### Computed values for crystals that contain selenium: elastic constant C11, elastic constant C33 and minimum optical phonon frequency

Calculations with MACE-MPA-0+D3(BJ), performed in MACE 0.3.16, provide the elastic constant C11, elastic constant C33 and minimum optical phonon frequency of 6 crystals that contain selenium, which are shown in the table.

| crystal | C11 (GPa) | C33 (GPa) | min. optical phonon at Γ (cm⁻¹) |
|---|---|---|---|
| CsNaSeO4 (P-3m1) | 42 | 89.5 | -57.97 |
| Mg2Hg4Te3Se3 (P3m1) | 60 | 59.4 | 15.55 |
| CdSe (wurtzite) | 60 | 75.1 | 29.56 |
| InSbSe3 (R3m) | 70 | 48.4 | 41.93 |
| P2Te2Se (R-3m) | 72 | 56.8 | 60.18 |
| MoTeSe (R3m) | 133 | 63.7 | 126.33 |

A higher elastic constant C11 usually goes together with a higher minimum optical phonon frequency in this table. Averaged over the 3 crystals that contain tellurium, the minimum optical phonon frequency is 67.35 cm⁻¹. For the remaining crystals the mean is 4.51 cm⁻¹. Of all the entries, CsNaSeO4 shows the lowest minimum optical phonon frequency and MoTeSe the highest, with values of -57.97 cm⁻¹ and 126.33 cm⁻¹ respectively. By convention, the table gives imaginary phonon frequencies as negative values. When a structure has an imaginary frequency, it is not stable in that form.